Calculated with PBEsol in VASP, the maximum atomic spin moment, defect formation energy and density of states near the Fermi level of 7 point defects in crystals that contain platinum are collected in the table below.

```
crystal   crystal structure                                                defect  max. spin moment of an atom (μB)  defect formation energy (eV)  DOS within 0.4 eV of the Fermi level (states/eV per atom)
FeCo6Pt              P4/mmm                          Fe vacancy, cell of 31 atoms                             2.489                         2.163                                                       1.24
Fe6CoPt                R-3m                   Fe-on-Pt antisite, cell of 32 atoms                             2.728                         0.194                                                       0.75
CoCuPt2                Pmmm                          Pt vacancy, cell of 31 atoms                             1.980                         2.117                                                       1.01
Mn2Ni5Pt             P4/mmm  Ni vacancy (next to 4 Mn and 8 Ni), cell of 31 atoms                             3.275                         2.071                                                       1.03
MnFeNiPt               P4mm                          Ni vacancy, cell of 31 atoms                             3.527                         1.840                                                       0.92
MnGaPt             P6_3/mmc                   Mn-on-Ga antisite, cell of 36 atoms                             3.451                         1.632                                                       0.60
CoPtSi2              Pmn2_1     Co-on-Si antisite (site 1 of 2), cell of 32 atoms                             1.834                         2.767                                                       0.41
```

Crystals with a larger maximum atomic spin moment mostly have a lower defect formation energy. One exception is the Ni vacancy in MnFeNiPt: its maximum atomic spin moment is larger than that of the Fe-on-Pt antisite in Fe6CoPt (3.527 μB against 2.728 μB), yet its defect formation energy is higher (1.840 eV against 0.194 eV). Maximum atomic spin moment averages 3.418 μB among the 3 crystals that contain manganese and 2.258 μB among the others.

Defect energies refer to neutral defects and to atoms exchanged with the pure elements.